# Outward shift of the neighbours, maximum shift of a host atom and gap between filled and empty levels for point defects in crystals that contain oxygen

The table lists the outward shift of the neighbours, maximum shift of a host atom and gap between filled and empty levels of 10 point defects in crystals that contain oxygen, calculated with PBEsol in GPAW.

| crystal | crystal structure | defect | mean outward shift of neighbours (Å) | max. shift of a host atom (Å) | gap between filled and empty levels (eV) |
|---|---|---|---|---|---|
| SiGeSnO6 | P1 | O vacancy (site 1 of 6), cell of 26 atoms | -0.185 | 0.5 | 2.873 |
| SiGeO4 | P2_1/c | Si-on-Ge antisite, cell of 36 atoms | -0.071 | 0.1 | 2.915 |
| MgSiAs2O8 | Amm2 | O vacancy (site 3 of 4), cell of 23 atoms | -0.050 | 0.6 | 2.160 |
| SnPbO3 | R3c | Sn-on-Pb antisite, cell of 30 atoms | -0.038 | 0.1 | 1.015 |
| Hf4Ti2SiGeO16 | P-4m2 | Ti-on-Hf antisite (site 1 of 3), cell of 24 atoms | -0.034 | 0.1 | 2.434 |
| ZrHfO4 | P-4m2 | Zr-on-Hf antisite, cell of 24 atoms | -0.006 | 0.0 | 4.138 |
| CaSeO4 | I4_1/a | Ca vacancy, cell of 23 atoms | 0.036 | 0.2 | 0.000 |
| NaCoO2 | P6_3/mmc | Na vacancy, cell of 31 atoms | 0.044 | 0.1 | 0.000 |
| Sr2HfTiO6 | I4/m | Hf-on-Ti antisite, cell of 40 atoms | 0.077 | 0.1 | 2.927 |
| SnSiO4 | Cmmm | Sn-on-Si antisite, +1% biaxial strain in the (001) plane, cell of 24 atoms | 0.175 | 0.2 | 2.182 |

Range of the outward shift of the neighbours: from -0.185 Å for the O vacancy in SiGeSnO6 to 0.175 Å for the Sn-on-Si antisite in SnSiO4. No trend links the outward shift of the neighbours to the maximum shift of a host atom among the listed crystals. The 3 crystals that contain germanium have a mean outward shift of the neighbours of -0.097 Å, the others one of 0.034 Å.